Using r2SCAN+rVV10 as implemented in the unnamed plane-wave code, we computed the minimum direct gap, density and volume per atom of 11 crystals that contain indium, and the table shows them side by side.

| crystal | minimum direct gap (eV) | density (g/cm³) | volume per atom (Å³) |
|---|---|---|---|
| ScIn3N4 (P3m1) | 0.870 | 6.1 | 15.1 |
| GaInS2 (P6_3mc) | 1.477 | 4.3 | 23.9 |
| AlIn3N4 (R-3m) | 1.373 | 7.8 | 11.4 |
| In2Bi2Te3S3 (Pm) | 0.847 | 6.5 | 28.9 |
| In8Te2Se3S3 (P3m1) | 0.725 | 5.3 | 29.7 |
| AlGaIn3P5 (Cm) | 1.627 | 4.3 | 23.2 |
| InSe (P-6m2) | 0.801 | 5.5 | 29.4 |
| In8TeSe6S (P3m1) | 0.682 | 5.4 | 29.9 |
| AlInO3 (P6_3/mmc) | 3.361 | 5.8 | 10.8 |
| ScAlIn2O6 (P-6m2) | 3.128 | 5.6 | 11.8 |
| YIn3O6 (R3) | 2.707 | 6.7 | 13.1 |

A larger minimum direct gap generally goes with a smaller volume per atom here, although individual crystals may not follow it. One pair that goes against it is GaInS2 and ScIn3N4. Although GaInS2 has the larger minimum direct gap, 1.477 eV compared with 0.870 eV, its volume per atom of 23.9 Å³ is larger than the 15.1 Å³ of ScIn3N4.

AlGaIn3P5 and AlIn3N4 also go against the trend: AlGaIn3P5 has the larger minimum direct gap, 1.627 eV against 1.373 eV, yet its volume per atom is larger than that of AlIn3N4, 23.2 Å³ against 11.4 Å³. Across the table, volumes per atom run from 10.8 Å³ for AlInO3 to 29.9 Å³ for In8TeSe6S.